**Computed values: change in volume per atom and maximum gap near the Fermi level of arsenic-doped crystals**

The table covers 6 arsenic-doped crystals. Its columns give the change in volume per atom and maximum gap near the Fermi level, computed with GFN1-xTB in tblite.

| crystal | crystal structure | defect | change in volume (%) | max. gap near the Fermi level (eV) |
|---|---|---|---|---|
| BN | zinc blende | As-doped, cell of 54 atoms | 4.6 | 8.274 |
| SiC7 | P-42m | As-doped, −1% biaxial strain in the (001) plane, cell of 32 atoms | 1.4 | 3.474 |
| BP | zinc blende | As-doped, cell of 32 atoms | 0.6 | 2.035 |
| W2SeS3 | P-3m1 | As-doped, cell of 36 atoms | -1.9 | 0.840 |
| MoSe2 | R3m | As-doped, −0.75% biaxial strain in the (0001) plane, cell of 36 atoms | -1.3 | 0.834 |
| WMoSe2S2 | Pm | As-doped, cell of 24 atoms | -2.6 | 0.784 |

As-doped BN has the largest maximum gap near the Fermi level in the table, at 8.274 eV. As-doped WMoSe2S2 has the smallest maximum gap near the Fermi level, at 0.784 eV. Crystals with a larger change in volume per atom tend to have a larger maximum gap near the Fermi level as well. The rule is not strict. As-doped MoSe2 is an exception. Its change in volume per atom is larger than that of As-doped W2SeS3 (-1.3 % against -1.9 %). Yet its maximum gap near the Fermi level is smaller: 0.834 eV against 0.840 eV.